**Crystals of space group Cmmm that contain silicon: volume per atom, formation energy and density**

I computed volume per atom, formation energy and density for 11 crystals of space group Cmmm that contain silicon with PET-OMat-S, using UPET 0.3.1. The results are in the table. I took the mean atomic mass from the formula, not from the calculations.

\begin{tabular}{lrrrr}
\hline
crystal & volume per atom (Å³) & formation energy (eV/atom) & mean atomic mass (u) & density (g/cm³) \\
\hline
YRu2ReSi2 & 16.4 & -0.502 & 89 & 9.0 \\
HfSi & 17.8 & -0.453 & 103 & 9.6 \\
VMoSi4 & 13.3 & -0.453 & 43 & 5.4 \\
ZrTi2NbSi4 & 16.0 & -0.477 & 49 & 5.1 \\
CoNi3Si8 & 13.1 & -0.397 & 38 & 4.9 \\
Co2NiSi6 & 12.9 & -0.441 & 38 & 4.9 \\
Co3NiSi8 & 12.8 & -0.443 & 38 & 5.0 \\
BaTiInSi2 & 23.6 & -0.165 & 71 & 5.0 \\
TiSi & 14.6 & -0.539 & 38 & 4.3 \\
TiVSi2 & 13.8 & -0.398 & 39 & 4.6 \\
CoNi4PdSi12 & 13.6 & -0.350 & 41 & 5.0 \\
\hline
\end{tabular}

Of all entries, BaTiInSi2 has the largest volume per atom (23.6 Å³) and Co3NiSi8 the smallest (12.8 Å³). Crystals with a larger volume per atom mostly have a higher mean atomic mass too. TiSi and VMoSi4 go against this. TiSi has the larger volume per atom (14.6 Å³ against 13.3 Å³), yet its mean atomic mass is lower: 38 u against 43 u.